Bulk modulus and transverse speed of sound of 9 crystals of space group C2/m, from PBEsol calculations in the unnamed plane-wave code.

| crystal | bulk modulus (GPa) | transverse speed of sound (km/s) |
|---|---|---|
| Ac4AsPH4Br2 | 56 | 2.27 |
| Lu2Si2O7 | 154 | 3.25 |
| Mg2TaN3 | 194 | 4.43 |
| Cs3La2LuS6 | 42 | 2.20 |
| In5Ag2 | 55 | 0.77 |
| Al2PtRh | 188 | 2.60 |
| NaBiO3 | 54 | 1.98 |
| Ti2NiS4 | 105 | 3.84 |
| Co2Ni4Pt3 | 247 | 2.75 |

Of all entries, Mg2TaN3 has the highest transverse speed of sound and In5Ag2 the lowest transverse speed of sound, with 4.43 km/s and 0.77 km/s. Transverse speed of sound and bulk modulus tend to rise together in this table. Cs3La2LuS6 and In5Ag2 go against this. Cs3La2LuS6 has the higher transverse speed of sound (2.20 km/s against 0.77 km/s) but a lower bulk modulus (42 GPa against 55 GPa). The tendency also fails for Ti2NiS4 and Al2PtRh: with a higher transverse speed of sound than Al2PtRh (3.84 km/s against 2.60 km/s), Ti2NiS4 still has a lower bulk modulus (105 GPa against 188 GPa).